What follows is a table of 11 films that contain oxygen with their surface energy and mean nearest-neighbour distance, each value calculated with SevenNet-l3i5 in SevenNet.

```
crystal          crystal structure    film  surface energy (J/m²)  mean nearest-neighbour distance (Å)
HfTaO4(11-20)                 R-3m   3.5 Å                  0.743                                1.968
MgTaNbO6(100)              P-42_1m   9.5 Å                  0.870                                1.933
PbO2(110)                   rutile   3.5 Å                  0.908                                2.193
Li2SiO3(110)                Cmc2_1  14.0 Å                  0.918                                1.724
YAlO3(11-20)                  R-3c  10.5 Å                  1.211                                1.952
Al4GeO8(001)                  C2/m   7.6 Å                  1.256                                1.798
Na2LiRh3O6(010)               C2/m   9.4 Å                  1.311                                2.085
Ta2O5(001)                    C2/c   5.4 Å                  1.382                                1.843
ZrHfO4(100)                   P2_1  10.2 Å                  1.469                                2.051
SiGeO4(001)                P-42_1m  16.7 Å                  2.262                                1.810
MgZn2CdO4(010)                Amm2   3.9 Å                  2.298                                1.991
```

No crystal in the table has a surface energy above that of MgZn2CdO4(010), which is 2.298 J/m², or below that of HfTaO4(11-20), which is 0.743 J/m². As far as this table goes, the surface energy shows no clear dependence on the mean nearest-neighbour distance. For Al4GeO8(001) and SiGeO4(001) the mean nearest-neighbour distance is nearly the same, 1.798 Å against 1.810 Å, whereas the surface energy differs markedly, 1.256 J/m² against 2.262 J/m². The mean surface energy is 0.998 J/m² for the 3 crystals that contain tantalum and 1.454 J/m² for all the others.